Crystals that contain selenium: static permittivity, density and minimum direct gap

Using the unnamed code with PBE, we computed the static permittivity, density and minimum direct gap of 7 crystals that contain selenium. The table gives the values.

| crystal | structure | static relative permittivity | density (g/cm³) | minimum direct gap (eV) |
|---|---|---|---|---|
| ZnPb3Se3S | R3m | 14 | 6.08 | 1.48 |
| Zn2SeS | P-4m2 | 10 | 4.60 | 1.48 |
| Mg2ZnCdSe4 | Pm | 9 | 4.21 | 1.49 |
| KInSe2 | I-42d | 11 | 3.76 | 1.41 |
| Mg4Te3Se | P3m1 | 8 | 3.57 | 1.96 |
| MgSe | wurtzite | 7 | 3.18 | 2.56 |
| MgSe | P6_3mc | 7 | 3.18 | 2.54 |

Averaged over the 3 crystals that contain zinc, the density was 4.96 g/cm³. For the remaining crystals the mean was 3.42 g/cm³. On the whole, the density tended to be higher where the static permittivity was higher. Comparing KInSe2 with Zn2SeS gave an exception. KInSe2 had a higher static permittivity, 11 against 10, and still a density that was lower, 3.76 g/cm³ against 4.60 g/cm³.